# Films with (100) faces: work function and density of states near the Fermi level

15 films with (100) faces. Columns: work function and density of states near the Fermi level. Values calculated with rev-vdW-DF2, run in VASP 6.6.1. Geometry from a prior relaxation with PBEsol.

| crystal | crystal structure | film | work function (eV) | DOS within 0.2 eV of the Fermi level (states/eV per atom) |
|---|---|---|---|---|
| Ca3Au(100) | Pnma | 11.7 Å | 3.013 | 0.82 |
| LaMnSi(100) | P4/nmm | 10.0 Å | 3.110 | 0.81 |
| HfSi(100) | Pnma | 3.4 Å | 3.486 | 0.87 |
| TiNb(100) | Cmmm | 8.1 Å | 3.754 | 1.34 |
| ZrTiSi2(100) | Pmn2_1 | 7.4 Å | 3.973 | 0.62 |
| In3Tl2Sn5Bi5(100) | – | 9 Å, Tl at the surface | 4.125 | 0.55 |
| V2Ga4Pb(100) | – | 9 Å, Pb at the surface | 4.192 | 0.57 |
| Ti2W3(100) | C2/m | 12.9 Å | 4.567 | 1.21 |
| Mn2CuSn(100) | Ama2 | 8.6 Å | 4.605 | 0.82 |
| TiGaSb(100) | Fdd2 | 3.9 Å | 4.610 | 0.66 |
| TaNbRu2(100) | P2/m | 13.5 Å | 4.654 | 0.60 |
| ZrCo2Si2(100) | I4/mmm | 9.3 Å | 4.729 | 0.92 |
| HfSi2(100) | Cmcm | 9.1 Å | 4.762 | 0.51 |
| PdPtSiGe(100) | Pmn2_1 | 7.1 Å | 4.924 | 0.39 |
| Al3CoRu2(100) | Cmmm | 8.3 Å | 4.944 | 0.91 |

Checked work function against density of states near the Fermi level: no clear connection in these data. The 4 crystals that contain titanium average 0.96 states/eV per atom in density of states near the Fermi level. The others average 0.71 states/eV per atom.